**Computed basal-plane lattice thermal conductivity at 300 K and volume per atom of crystals that contain carbon**

Listed here are 11 crystals that contain carbon with their basal-plane lattice thermal conductivity at 300 K and volume per atom. These are calculated values, obtained with PBEsol in Quantum ESPRESSO, not measurements.

| crystal | structure | basal-plane lattice thermal conductivity at 300 K (W/(m K)) | volume per atom (Å³) |
|---|---|---|---|
| ZrGeC2 | R3m | 79.2 | 14.1 |
| B4C3 | R-3m | 57.9 | 6.3 |
| Al2CO | R-3m | 15.4 | 10.0 |
| ZrSiC2 | P3m1 | 44.3 | 13.2 |
| K2PdC2 | P-3m1 | 1.9 | 23.2 |
| HfSnC2 | P-4m2 | 68.1 | 15.9 |
| GeC | R-3m | 153.4 | 12.3 |
| CdCN2 | R-3m | 5.4 | 13.1 |
| Al2CO | I-42d | 40.3 | 11.2 |
| ZnCO3 | R-3c | 4.9 | 9.3 |
| ZrGeC2 | P3m1 | 52.7 | 14.1 |

Among these crystals the basal-plane lattice thermal conductivity at 300 K is highest for GeC and lowest for K2PdC2, with values of 153.4 W/(m K) and 1.9 W/(m K). Sorting the table by the volume per atom leaves the basal-plane lattice thermal conductivity at 300 K without any clear pattern. The 3 crystals that contain germanium have a mean basal-plane lattice thermal conductivity at 300 K of 95.1 W/(m K). For the others the mean is 29.8 W/(m K).